# Calculated formation energy, mean nearest-neighbour distance and density for crystals that contain carbon

The table lists the formation energy, mean nearest-neighbour distance and density of 11 crystals that contain carbon. I calculated all values with vdW-DF-C09 in SIESTA 5.4.2.

```
crystal	formation energy (eV/atom)	mean nearest-neighbour distance (Å)	density (g/cm³)
Ge4Pb7C3 (R3m)	0.95	2.516	7.9
Si2Ge2SnC (P3m1)	0.28	2.255	5.0
Mo3Ge2Sn2C3 (P3m1)	0.49	2.238	6.7
TiC (rock salt)	-1.03	2.154	5.0
VWC2 (Pmm2)	-0.22	2.143	11.0
VMoC (P3m1)	-0.40	2.048	7.6
Si3GeC2 (Imm2)	0.11	2.000	3.8
TiSi4C5 (I-4m2)	-0.17	1.917	3.3
SiC (wurtzite)	-0.25	1.898	3.1
Hf2CN4 (P-3m1)	-1.43	1.726	8.3
Si2CO6 (C2)	-2.20	1.500	3.1
```

Where the formation energy is higher, the mean nearest-neighbour distance is mostly larger too. Against this trend, TiSi4C5 has a mean nearest-neighbour distance of 1.917 Å, which is smaller than the 2.154 Å of TiC, although its formation energy of −0.17 eV/atom is higher than the −1.03 eV/atom of TiC. The same kind of exception appears when I compare Si3GeC2 with VWC2. The formation energy of Si3GeC2 is 0.11 eV/atom and that of VWC2 is −0.22 eV/atom, so Si3GeC2 has the higher formation energy. Even so, the mean nearest-neighbour distance of Si3GeC2 (2.000 Å) is smaller than that of VWC2 (2.143 Å). The mean nearest-neighbour distance is largest for Ge4Pb7C3 (2.516 Å) and smallest for Si2CO6 (1.500 Å).